**Volume per atom, density, basal-plane Drude plasma energy and density of states near the Fermi level of crystals that contain selenium**

For 7 crystals that contain selenium, we calculated the volume per atom, density, basal-plane Drude plasma energy and density of states near the Fermi level with PBE+D3(BJ), using VASP, and collect the results here.

| crystal | structure | volume per atom (Å³) | density (g/cm³) | basal-plane Drude plasma energy (eV) | DOS within 0.2 eV of the Fermi level (states/eV per atom) |
|---|---|---|---|---|---|
| TaSe2 | CdI2 type | 21.0 | 8.9 | 5.2 | 0.48 |
| TaSe2 | R-3m | 21.5 | 8.7 | 5.2 | 0.52 |
| WSnSe2S2 | P-6m2 | 20.7 | 7.0 | 5.1 | 0.30 |
| NbSe2 | R3m | 21.0 | 6.6 | 3.4 | 0.87 |
| NbMoSeS3 | P3m1 | 18.5 | 5.4 | 2.7 | 0.45 |
| TaMoSe3S | P3m1 | 19.9 | 7.6 | 2.3 | 0.44 |
| GeSe2 | CdI2 type | 22.2 | 5.7 | 2.1 | 0.29 |

Broadly, a higher density goes with a higher basal-plane Drude plasma energy in this set. Despite a density of 7.6 g/cm³, higher than the 6.6 g/cm³ of NbSe2, TaMoSe3S has a basal-plane Drude plasma energy of 2.3 eV, which is lower than the 3.4 eV of NbSe2.

Not all of these crystals are necessarily possible to make, since some exist only on paper, and calculations of this kind cannot decide this.